Crystals that contain silicon: minimum direct gaps

The table lists the minimum direct gaps of 15 crystals that contain silicon, calculated with r2SCAN in VASP. The geometries come from a prior relaxation with PBEsol. The formula alone determines the mean atomic mass given in the table.

| crystal | structure | minimum direct gap (eV) | mean atomic mass (u) |
|---|---|---|---|
| MgSiN2 | Pna2_1 | 5.168 | 20.10 |
| SiGe | Pm | 0.717 | 50.36 |
| SiCO4 | I4_1md | 5.772 | 17.35 |
| HfSi5Ge6 | P3m1 | 0.737 | 62.89 |
| Si3Pb3N8 | P-6 | 0.371 | 58.42 |
| HfSi2O6 | C2 | 5.965 | 36.74 |
| SiGeN2O | Cc | 4.456 | 28.95 |
| ZnSiO3 | Cm | 1.595 | 28.29 |
| MgSiN2 | P3m1 | 2.045 | 20.10 |
| Li2Si2O5 | Ccc2 | 5.966 | 16.67 |
| Mg2SiSnO6 | R3 | 4.360 | 29.14 |
| SiTeO4 | Cmmm | 1.060 | 36.61 |
| Sr4AlGa3Si4H4 | P3m1 | 1.326 | 43.94 |
| Zn4SiGeO8 | I-4 | 3.055 | 35.02 |
| Si7Ge5 | Pmm2 | 0.678 | 46.65 |

On the whole, as minimum direct gap rises, mean atomic mass falls, with some departures. HfSi2O6 and MgSiN2 (P3m1) do not fit. The minimum direct gap is larger for HfSi2O6 (5.965 eV against 2.045 eV), while the mean atomic mass of HfSi2O6 is higher (36.74 u against 20.10 u). Of all entries, Li2Si2O5 has the largest minimum direct gap, at 5.966 eV, and Si3Pb3N8 the smallest, at 0.371 eV. The mean minimum direct gap is 4.029 eV among the 8 crystals that contain oxygen and 1.577 eV among the rest.